The table lists distance to the site's neighbours, change in volume per atom and maximum gap near the Fermi level for 7 point defects in crystals that contain sulfur, calculated with r2SCAN+D3(BJ) in the unnamed code.

```
crystal      crystal structure                      defect  mean distance to neighbours (Å)  change in volume (%)  max. gap near the Fermi level (eV)
SiS2                 CdI2 type                    2.08% Se                             2.42                  0.44                               1.650
CdCu2SiS4               Pmn2_1  Ge-doped, cell of 32 atoms                             2.23                  0.88                               1.325
ZnS                     P6_3mc  Hg-doped, cell of 48 atoms                             2.50                  1.20                               2.491
Al3Ga5Se4S4               P3m1  Sb-doped, cell of 48 atoms                             2.57                  1.45                               0.587
In2S3                     R-3c  Te-doped, cell of 40 atoms                             2.68                  1.60                               1.165
TiS2                 CdI2 type  Br-doped, cell of 27 atoms                             2.67                  1.93                               0.375
As2S3                     C2/m                      25% Sn                             2.60                  3.58                               0.211
```

Crystals with a larger maximum gap near the Fermi level mostly have a smaller change in volume per atom. An exception appears with Hg-doped ZnS (maximum gap near the Fermi level 2.491 eV, change in volume per atom 1.20 %) and SiS2 with 2.08% Se (maximum gap near the Fermi level 1.650 eV, change in volume per atom 0.44 %): the crystal with the larger maximum gap near the Fermi level, Hg-doped ZnS, has the larger change in volume per atom.